**Crystals of space group P2: calculated band gaps**

I calculated the band gaps of 8 crystals of space group P2 with LAK, using VASP, and collect the results in the table below. Before these calculations, I had relaxed all structures with PBEsol. The mean atomic mass column requires no calculation, as it is determined by the formula of each crystal.

| crystal | mean atomic mass (u) | band gap (eV) |
|---|---|---|
| TiSiO4 | 23.3 | 4.639 |
| ZrSiO4 | 30.6 | 5.063 |
| HfSiO4 | 45.1 | 4.965 |
| HfNbVMoO8 | 45.5 | 0.000 |
| Hf2TiSiO8 | 46.7 | 3.301 |
| LuScTaNbO8 | 51.8 | 4.311 |
| HfGePbO6 | 61.6 | 2.545 |
| AuPdSn6Bi2 | 143.4 | 0.000 |

- The series TiSiO4 4.639 eV, ZrSiO4 5.063 eV, HfSiO4 4.965 eV differs only in one element, taken down a group, but the band gap shows no steady trend along it.
- As a rule, though not without exception, a crystal with a larger band gap has a lower mean atomic mass here.
- The trend breaks down for LuScTaNbO8 relative to HfNbVMoO8. Its band gap is larger, at 4.311 eV against 0.000 eV, but its mean atomic mass is higher, at 51.8 u against 45.5 u.
- The 4 crystals that contain silicon have a mean band gap of 4.492 eV, compared with 1.714 eV for the remaining ones.